Data set: formation energy, minimum direct gap, mean nearest-neighbour distance and density of crystals of two elements

The table below collects the formation energy, minimum direct gap, mean nearest-neighbour distance and density for 12 crystals of two elements. Every value comes from an RPBE+D3 calculation carried out in VASP.

| crystal | formation energy (eV/atom) | minimum direct gap (eV) | mean nearest-neighbour distance (Å) | density (g/cm³) |
|---|---|---|---|---|
| In2O3 (R-3c) | -1.510 | 1.1 | 2.1605 | 6.904 |
| In2O3 (R-3) | -1.447 | 1.1 | 2.1499 | 6.553 |
| In2O3 (R3m) | -1.439 | 0.8 | 2.1591 | 6.535 |
| GaN (zinc blende) | -0.436 | 1.7 | 1.9640 | 5.960 |
| GaAs (zinc blende) | -0.367 | 0.4 | 2.4771 | 5.132 |
| SnO2 (P3_221) | -1.280 | 1.9 | 1.9782 | 4.798 |
| GaP (zinc blende) | -0.446 | 1.8 | 2.3741 | 4.058 |
| SnO2 (C222_1) | -1.209 | 2.1 | 1.9617 | 3.739 |
| SnO2 (P6_222) | -1.179 | 1.9 | 1.9579 | 3.576 |
| GeS2 (P4_2/nmc) | -0.372 | 1.4 | 2.2655 | 3.264 |
| GeS2 (I-42d) | -0.396 | 2.6 | 2.2581 | 3.157 |
| Li3Sb (P6_3/mmc) | -0.630 | 2.0 | 2.6765 | 3.101 |

A larger minimum direct gap mostly goes together with a lower density in this set, with some exceptions. One departure from this trend is SnO2 (P3_221): its minimum direct gap of 1.9 eV is larger than that of GeS2 (P4_2/nmc) (1.4 eV), yet its density, 4.798 g/cm³, is higher than the 3.264 g/cm³ of GeS2 (P4_2/nmc). The density follows no single direction through the series GaN 5.960 g/cm³, GaP 4.058 g/cm³, GaAs 5.132 g/cm³, in which only one element changes, going down its group.